Table of ionisation energy, mean nearest-neighbour distance, band gap and surface energy for films with (110) faces

Here we compare 8 films with (110) faces. We calculate their ionisation energy, mean nearest-neighbour distance, band gap and surface energy with RPBE, using SIESTA.

```
crystal        crystal structure    film  ionisation energy (eV)  mean nearest-neighbour distance (Å)  band gap (eV)  surface energy (J/m²)
ZrSiO4(110)             I4_1/amd   9.4 Å                     7.5                                 1.74          4.025                    1.0
AlN(110)             zinc blende  14.0 Å                     5.6                                 1.88          2.660                    2.3
SiGeO4(110)               I4_1md   6.5 Å                     8.2                                 1.80          2.466                    0.6
TiO2(110)                 rutile   9.9 Å                     7.0                                 1.91          1.295                    0.6
Sn4PbTe5(110)             I4/mmm  12.9 Å                     4.2                                 3.07          0.757                    0.1
LuN(110)               rock salt  10.1 Å                     2.5                                 2.26          0.487                    2.4
BSb(110)             zinc blende   9.2 Å                     4.6                                 2.28          0.346                    1.1
KNaAu2(110)               P4/mmm   5.3 Å                     2.8                                 3.15          0.218                    0.3
```

Crystals with a larger mean nearest-neighbour distance mostly have a lower ionisation energy. Sn4PbTe5(110) and LuN(110) break the tendency. The mean nearest-neighbour distance is larger for Sn4PbTe5(110) (3.07 Å, against 2.26 Å), while the ionisation energy is higher for Sn4PbTe5(110) (4.2 eV, against 2.5 eV).

The ionisation energy ranges from 2.5 eV for LuN(110) to 8.2 eV for SiGeO4(110). If we take the 3 crystals that contain oxygen, their ionisation energy averages 7.6 eV. The rest average 3.9 eV.